## Calculated density of states near the Fermi level and density of crystals of three elements

The table lists the density of states near the Fermi level and density of 13 crystals of three elements, calculated with r2SCAN in GPAW. Unlike the other columns, the mean atomic mass was not calculated but taken from the formula.

```
crystal,structure,DOS within 0.2 eV of the Fermi level (states/eV per atom),mean atomic mass (u),density (g/cm³)
NiPtSi4,R-3m,0.3,61,6.90
TaNb3C4,Pm-3m,0.3,63,9.42
TaNbSe5,Pm,0.6,96,5.58
Lu2Pd2Sn,P4/mbm,0.5,136,10.87
Ca2LiIn,Heusler,0.5,50,2.92
HfNbIr6,Fm-3m,0.5,178,19.60
TiAl6W,P4/mmm,0.3,49,5.39
CaIn2C2,P2/m,0.3,59,5.39
ZnPbTe2,R-3m,0.1,132,7.65
ZrTiSi4,F222,0.3,42,4.52
Rh6WMo,P-6m2,0.8,112,13.12
Pd4Pt2Si3,Amm2,0.2,100,11.52
Zr6FeTe2,P-62m,0.8,95,7.50
```

Crystals with a higher density tend to have a higher mean atomic mass as well. A departure from this pattern appears for TaNb3C4 and TaNbSe5. The density is higher for TaNb3C4 (9.42 g/cm³) than for TaNbSe5 (5.58 g/cm³), yet the mean atomic mass is lower for TaNb3C4 (63 u) than for TaNbSe5 (96 u). Although TaNbSe5 has heavier atoms than TaNb3C4, its density is lower. The reason is the volume per atom, which is 28.41 Å³ for TaNbSe5 and 11.19 Å³ for TaNb3C4. Density is mean atomic mass over this volume, so the larger volume outweighs the heavier atoms. Averaged over the 3 crystals that contain niobium, the density is 11.53 g/cm³, against 7.58 g/cm³ for the rest. The density is highest for HfNbIr6 and lowest for Ca2LiIn.